# Results for aluminium vacancies: density of states near the Fermi level and defect formation energy

Below are calculated values for 14 aluminium vacancies. The table gives the density of states near the Fermi level and defect formation energy, computed with r2SCAN in GPAW 26.7.0.

```
crystal	crystal structure	defect	DOS within 0.4 eV of the Fermi level (states/eV per atom)	defect formation energy (eV)
Ti2TaNbAl12	Pmmm	Al vacancy (site 6 of 6), cell of 31 atoms	0.420	3.0
Zr6Al2Fe	P-62m	Al vacancy, cell of 26 atoms	1.077	2.8
LuAl2	cubic Laves	Al vacancy, cell of 23 atoms	0.547	2.2
Al2Cu	antifluorite	Al vacancy, cell of 23 atoms	0.320	2.2
MgAl2Cu	Cmcm	Al vacancy, cell of 31 atoms	0.287	1.7
AlBSb2	R3m	Al vacancy, cell of 27 atoms	0.189	1.2
BaAlGe	P-6m2	Al vacancy, cell of 23 atoms	0.488	1.2
Al2Au	antifluorite	Al vacancy, cell of 23 atoms	0.332	1.1
Ta3Al5	P4/mmm	Al vacancy (next to 8 Al and 4 Ta), cell of 31 atoms	0.350	1.1
La3Al11	Immm	Al vacancy (10-fold site), cell of 27 atoms	0.337	1.0
Al7Cu	C2/m	Al vacancy (site 3 of 4), cell of 23 atoms	0.388	0.8
MgAl2	I4/mmm	Al vacancy, cell of 26 atoms	0.395	0.7
TiAl3	C2/m	Al vacancy (next to 12 Al), cell of 23 atoms	0.585	0.7
TaNbAl12Mo2	Pmmm	Al vacancy (site 1 of 6), cell of 31 atoms	0.179	0.2
```

Of all crystals in the table, the Al vacancy in Zr6Al2Fe has the highest density of states near the Fermi level and the Al vacancy in TaNbAl12Mo2 the lowest. Here the density of states near the Fermi level and the defect formation energy seem unrelated. Neither tracks the other in a clear way.